Below are 8 films with (110) faces that contain lithium. For each, mean nearest-neighbour distance and density of states near the Fermi level were calculated with PBE, using VASP.

```
crystal         crystal structure                    film  mean nearest-neighbour distance (Å)  DOS within 0.2 eV of the Fermi level (states/eV per atom)
Li2InTlO2(110)                  –  9 Å, Tl at the surface                               2.1254                                                       0.21
Li3Y2Ag5(110)                   –  11 Å, Y at the surface                               2.7454                                                       0.69
LiMg2Ag(110)              Heusler                   7.1 Å                               2.8466                                                       0.53
Li(110)                       bcc                  12.1 Å                               2.9167                                                       0.51
LiSc2Pt(110)              Heusler                   9.3 Å                               2.7614                                                       1.04
LiInCdNi(110)               F-43m                   9.0 Å                               2.7065                                                       0.44
Li2LuMg(110)              Heusler                  10.0 Å                               2.9878                                                       0.97
Li2InAuO2(110)                  –  9 Å, Au at the surface                               2.0810                                                       0.19
```

Crystals with a higher density of states near the Fermi level mostly have a larger mean nearest-neighbour distance as well. Li3Y2Ag5(110) and Li(110) break the trend. The density of states near the Fermi level is higher for Li3Y2Ag5(110) (0.69 states/eV per atom) than for Li(110) (0.51 states/eV per atom). The mean nearest-neighbour distance is smaller for Li3Y2Ag5(110) (2.7454 Å) than for Li(110) (2.9167 Å).